The table below holds the electron affinity and surface energy of 10 films with (10-10) faces that contain selenium. All values were calculated with PBEsol in GPAW 26.7.0.

```
crystal	crystal structure	film	electron affinity (eV)	surface energy (J/m²)
HgSe(10-10)	wurtzite	7.5 Å	4.73	0.17
Cd3Hg3TeSe2S3(10-10)	P31m	19.3 Å	4.99	0.24
CdSe(10-10)	wurtzite	3.7 Å	3.89	0.27
ZnHgSe2(10-10)	P6_3mc	10.8 Å	4.78	0.28
Sn3Se2S(10-10)	P-3m1	10.8 Å	4.34	0.39
Cd3Se2S(10-10)	P-3m1	3.4 Å	4.57	0.40
Pb3Te2Se(10-10)	P-3m1	7.7 Å	4.16	0.42
MgSe(10-10)	wurtzite	11.0 Å	3.66	0.46
Pb6SeS5(10-10)	P-3m1	3.6 Å	3.75	0.48
Pb3SeS2(10-10)	P-3m1	3.7 Å	3.66	0.52
```

As a tendency, crystals whose electron affinity is larger have a lower surface energy. A counterexample is Cd3Se2S(10-10), whose electron affinity of 4.57 eV is larger than the 3.89 eV of CdSe(10-10), while its surface energy, 0.40 J/m², is higher than the 0.27 J/m² found for CdSe(10-10). Among the crystals, 3 contain mercury. Their mean electron affinity is 4.83 eV, that of the others 4.00 eV.